### Maximum atomic spin moments of crystals of space group Fd-3m

The table lists maximum atomic spin moments for 9 crystals of space group Fd-3m, calculated with LDA in VASP. The mean atomic mass depends only on the formula of a crystal and is therefore not part of the calculated results.

```
crystal  mean atomic mass (u)  max. spin moment of an atom (μB)
MnNiS2                   44.4                              3.04
FeNiS2                   44.7                              2.23
Co                       58.9                              1.65
CoRh                     80.9                              1.57
Ni                       58.7                              0.44
MgNiS2                   36.8                              0.43
RbMo2O6                  41.5                              0.29
Y2Ru2O7                  44.7                              0.17
FeRu                     78.5                              0.00
```

Among these crystals, MnNiS2 has the largest maximum atomic spin moment, 3.04 μB, and FeRu has the smallest, 0.00 μB. Sorting the crystals by maximum atomic spin moment does not bring any clear order into their mean atomic masses. Averaged over the 3 crystals that contain sulfur, the maximum atomic spin moment is 1.90 μB, while the remaining crystals average 0.69 μB.